**Crystals that contain manganese: volume per atom, density and degree of spin polarisation near the Fermi level**

We calculated volume per atom, density and degree of spin polarisation near the Fermi level for 20 crystals that contain manganese with r2SCAN, using GPAW 26.7.0, and put the results in the table below. Just to be clear, the mean atomic mass comes from the formula, not from the calculations.

```
crystal	structure	volume per atom (Å³)	density (g/cm³)	mean atomic mass (u)	degree of spin polarisation (%)
MnCo2Se4	C2/m	18.16	6.38	69.81	98.33
MnCo	CsCl type	11.53	8.20	56.94	87.10
La2MnAlSe6	Fm-3m	23.92	5.79	83.36	84.04
MnCo2Ge	Heusler	11.56	8.82	61.36	82.81
Mn2CoPt	P4/mmm	13.44	11.24	90.97	68.54
SrMnAuAs2	I-4m2	22.16	7.33	97.87	60.86
MnInCo2	Heusler	13.49	8.85	71.91	56.87
Mg2MnIn	Heusler	20.25	4.48	54.59	30.26
MnAlAu2	Heusler	16.25	12.15	118.97	29.98
MnFeBi	P-62m	18.67	9.48	106.59	28.43
MnGa4Ir3	Im-3m	13.95	13.55	113.81	25.01
Mn2Ni5Pt	P4/mmm	11.94	10.40	74.80	21.28
TiMn2Ga5	I4/mmm	14.56	7.22	63.29	21.26
MnBi	NiAs type	24.39	8.98	131.96	20.48
MnInCu2	Heusler	14.73	8.36	74.21	19.70
MnGaPt2	Heusler	14.88	14.36	128.71	16.28
MnGaCo2	Heusler	11.53	8.73	60.63	14.04
MnFeP	P-62m	11.63	6.75	47.25	11.76
MnAlCu2	Heusler	13.01	6.67	52.25	9.08
MnSb	NiAs type	21.53	6.81	88.35	4.77
```

The range of degree of spin polarisation near the Fermi level runs from 4.77 % for MnSb up to 98.33 % for MnCo2Se4. If you try to line up degree of spin polarisation near the Fermi level against volume per atom here, no pattern really shows up.

La2MnAlSe6 and MnCo2Ge have nearly the same degree of spin polarisation near the Fermi level, 84.04 % and 82.81 %, but their volume per atom differs clearly: 23.92 Å³ against 11.56 Å³. Take the 6 crystals that contain cobalt: mean degree of spin polarisation near the Fermi level 67.95 %. The others: mean degree of spin polarisation near the Fermi level 27.37 %.